Using MACE-MPA-0+D3(BJ) calculations run in MACE, the defect formation energy and outward shift of the neighbours were determined for 14 point defects in crystals that contain nitrogen. The results are shown below.

```
crystal    crystal structure                                                                defect  defect formation energy (eV)  mean outward shift of neighbours (Å)
GaInN2                   R3m                   N vacancy (next to 3 Ga and 1 In), cell of 27 atoms                         2.525                                -0.035
Y2Sc3AlN6               C2/m                             N vacancy (site 1 of 2), cell of 35 atoms                         3.001                                 0.116
GaIn3N4                 P3m1                             N vacancy (site 4 of 4), cell of 31 atoms                         1.203                                -0.133
ZnAl6SiN8                 Pm                      Zn-on-N antisite (site 5 of 6), cell of 32 atoms                         8.746                                 0.333
Si5GeN8                 R-3m                            Si vacancy (4-fold site), cell of 27 atoms                         8.669                                 0.115
SiGe5N8                F-43m                            Ge vacancy (4-fold site), cell of 27 atoms                         6.711                                 0.081
AlBN2                  P-4m2  N vacancy, −1.2% biaxial strain in the (001) plane, cell of 63 atoms                         4.375                                 0.056
Al2GaN3                 P3m1                             N vacancy (site 1 of 6), cell of 47 atoms                         3.971                                -0.090
Sc4InN5                 I4/m                   N vacancy (next to 1 In and 5 Sc), cell of 29 atoms                         3.249                                 0.069
Al2PN                    R3m                                           P vacancy, cell of 51 atoms                         1.682                                -0.236
Si3N4                   P31c                             N vacancy (site 2 of 4), cell of 27 atoms                         2.719                                -0.094
Sc3Al2N5                C2/m                     Al-on-Sc antisite (site 1 of 2), cell of 30 atoms                         1.569                                -0.074
AlGa2N3                 P3m1                            Al vacancy (site 1 of 2), cell of 35 atoms                         8.954                                 0.295
AlN                 wurtzite                                           N vacancy, cell of 47 atoms                         5.618                                -0.077
```

Among all entries, the highest defect formation energy is found for the Al vacancy in AlGa2N3 and the lowest defect formation energy for the N vacancy in GaIn3N4, with values of 8.954 eV and 1.203 eV respectively. Sorting the crystals by outward shift of the neighbours reveals a general tendency for the defect formation energy to be higher where the outward shift of the neighbours is larger. The trend does not hold for every pair. For the N vacancy in Y2Sc3AlN6 the outward shift of the neighbours is 0.116 Å, larger than the -0.077 Å of the N vacancy in AlN, but the defect formation energy of the N vacancy in Y2Sc3AlN6 is 3.001 eV, which is lower than the 5.618 eV found for the N vacancy in AlN.

The energies listed are for neutral defects, where atoms are exchanged with the pure elements.